### Exercise on sheets that contain selenium: mean nearest-neighbour distance, minimum direct gap and ionisation energy

The table below lists the mean nearest-neighbour distance, minimum direct gap and ionisation energy of 10 sheets that contain selenium, all calculated with LDA in GPAW.

```
crystal                      form  mean nearest-neighbour distance (Å)  minimum direct gap (eV)  ionisation energy (eV)
Al2SeS                   2 layers                               2.3636                      2.4                    5.97
Sc2Se3               single layer                               2.6043                      1.7                    6.33
PtSe2                single layer                               2.4809                      1.6                    5.90
Y2TeSe2              single layer                               2.8354                      1.5                    5.97
HfSeS     turned 180°, Se over Hf                               2.5516                      1.4                    5.79
TaReSe4              single layer                               2.4975                      1.3                    5.49
Sc2TeSe2             single layer                               2.6491                      1.3                    5.73
ZrSe2                single layer                               2.6513                      1.0                    5.65
Hf3Se5S              single layer                               2.5879                      0.6                    5.66
Bi2Te2Se     parallel, Te over Se                               3.0176                      0.5                    5.26
```

Crystals with a higher ionisation energy mostly have a larger minimum direct gap as well, although this is a tendency rather than a strict rule. Hf3Se5S and TaReSe4 go against this. The ionisation energy is higher for Hf3Se5S (5.66 eV) than for TaReSe4 (5.49 eV), whereas the minimum direct gap of Hf3Se5S, 0.6 eV, is smaller than that of TaReSe4, 1.3 eV. Of the crystals in the table, Sc2Se3 has the highest ionisation energy, 6.33 eV, and Bi2Te2Se has the lowest, 5.26 eV.